Below are calculated values of the surface energy and mean nearest-neighbour distance for 6 films that contain indium. The method throughout was MACE-MPA-0+D3(BJ), run in MACE.

| crystal | crystal structure | film | surface energy (J/m²) | mean nearest-neighbour distance (Å) |
|---|---|---|---|---|
| In2Si2O7(110) | C2/m | 15.6 Å | 1.047 | 1.7296 |
| AlInCu2O4(010) | C2/m | 6.1 Å | 1.078 | 1.8755 |
| CuInS2(110) | I-42d | 5.8 Å | 0.676 | 2.2982 |
| AlInP2(11-20) | R3m | 6.1 Å | 0.912 | 2.3800 |
| In5Sb2As3(11-20) | R3m | 6.6 Å | 0.612 | 2.6669 |
| InSb(110) | zinc blende | 18.2 Å | 0.590 | 2.8182 |

Where the mean nearest-neighbour distance is larger, the surface energy is mostly lower, though not in every case. Compare AlInCu2O4(010) and In2Si2O7(110). Although AlInCu2O4(010) has the larger mean nearest-neighbour distance (1.8755 Å, with 1.7296 Å for In2Si2O7(110)), its surface energy is higher, at 1.078 J/m² against 1.047 J/m². For surface energy, the extremes are AlInCu2O4(010) at 1.078 J/m² and InSb(110) at 0.590 J/m², the former being the highest and the latter the lowest in the set.